The table lists the mean nearest-neighbour distance and surface energy of 11 films that contain copper, calculated with EAM in LAMMPS.

```
crystal       crystal structure    film  mean nearest-neighbour distance (Å)  surface energy (J/m²)
Co2NiCu(100)             I4/mmm   3.4 Å                               2.4867                    1.9
Ni2Cu3(001)                C2/m  15.9 Å                               2.4927                    2.8
Al5Cu(001)                 P2/m   6.7 Å                               2.6639                    0.9
CuAg(001)                P2_1/m   6.0 Å                               2.5833                    1.1
Cu5Au2(100)                C2/m   8.7 Å                               2.5220                    1.7
CuPt(10-10)                R-3m   3.9 Å                               2.5285                    2.7
CoCuAg2(110)               P4mm   5.8 Å                               2.5443                    1.2
NiCu(110)                P4/mmm  14.2 Å                               2.4978                    2.7
NiCu3(110)                 Pmmm   8.2 Å                               2.5000                    2.2
AlCu(100)                  C2/m   4.3 Å                               2.5127                    1.2
Al3Cu(010)                 R-3m   7.0 Å                               2.5891                    1.2
```

Among the listed crystals, the mean nearest-neighbour distance of Al5Cu(001) is largest and that of Co2NiCu(100) is smallest, with 2.6639 Å and 2.4867 Å respectively. In general, a larger mean nearest-neighbour distance goes with a lower surface energy in this table, although the relation does not hold for every pair. One deviation is found for CuPt(10-10) and Co2NiCu(100). The mean nearest-neighbour distance is 2.5285 Å for CuPt(10-10) and 2.4867 Å for Co2NiCu(100), while the surface energy is 2.7 J/m² and 1.9 J/m², so the surface energy of CuPt(10-10) is higher despite its larger mean nearest-neighbour distance. The mean nearest-neighbour distance of Cu5Au2(100) is 2.5220 Å and that of CuPt(10-10) is 2.5285 Å, so the two are close in this respect. Their surface energy, however, is 1.7 J/m² and 2.7 J/m² respectively.